The following table lists 9 crystals that contain carbon together with their formation energy, density and volume per atom, values that were obtained from PBEsol calculations carried out in VASP.

```json
[
  {"crystal": "Fe2CS (Pmc2_1)", "formation energy (eV/atom)": -0.0678, "density (g/cm³)": 6.669, "volume per atom (Å³)": 9.7},
  {"crystal": "Nb2CN (Pmmn)", "formation energy (eV/atom)": -0.9449, "density (g/cm³)": 8.157, "volume per atom (Å³)": 10.8},
  {"crystal": "Nb2CN (R-3m)", "formation energy (eV/atom)": -0.9637, "density (g/cm³)": 8.122, "volume per atom (Å³)": 10.8},
  {"crystal": "TiSi3C4 (R3m)", "formation energy (eV/atom)": -0.1707, "density (g/cm³)": 3.412, "volume per atom (Å³)": 11.0},
  {"crystal": "V2AlC (R-3m)", "formation energy (eV/atom)": -0.4879, "density (g/cm³)": 4.899, "volume per atom (Å³)": 11.9},
  {"crystal": "ZrTa2MoC2 (P3m1)", "formation energy (eV/atom)": -0.5113, "density (g/cm³)": 11.448, "volume per atom (Å³)": 13.9},
  {"crystal": "Si8SnC3 (C222)", "formation energy (eV/atom)": 0.3247, "density (g/cm³)": 3.399, "volume per atom (Å³)": 15.4},
  {"crystal": "EuSiCO (P3m1)", "formation energy (eV/atom)": -0.3479, "density (g/cm³)": 5.452, "volume per atom (Å³)": 15.8},
  {"crystal": "SrCd2CO (P3m1)", "formation energy (eV/atom)": -0.2712, "density (g/cm³)": 6.511, "volume per atom (Å³)": 17.4}
]
```

Of all the crystals listed, ZrTa2MoC2 shows the highest density (11.448 g/cm³), while the lowest density belongs to Si8SnC3 (3.399 g/cm³). In most cases, a crystal whose density is higher than that of another has the lower formation energy of the two, though some pairs depart from this pattern.

The comparison between Fe2CS and V2AlC does not fit this picture. The density of Fe2CS is 6.669 g/cm³, higher than the 4.899 g/cm³ of V2AlC, but the formation energy of Fe2CS is higher, at -0.0678 eV/atom compared with -0.4879 eV/atom. The mean density is 4.088 g/cm³ among the 3 crystals that contain silicon and 7.634 g/cm³ among those that do not.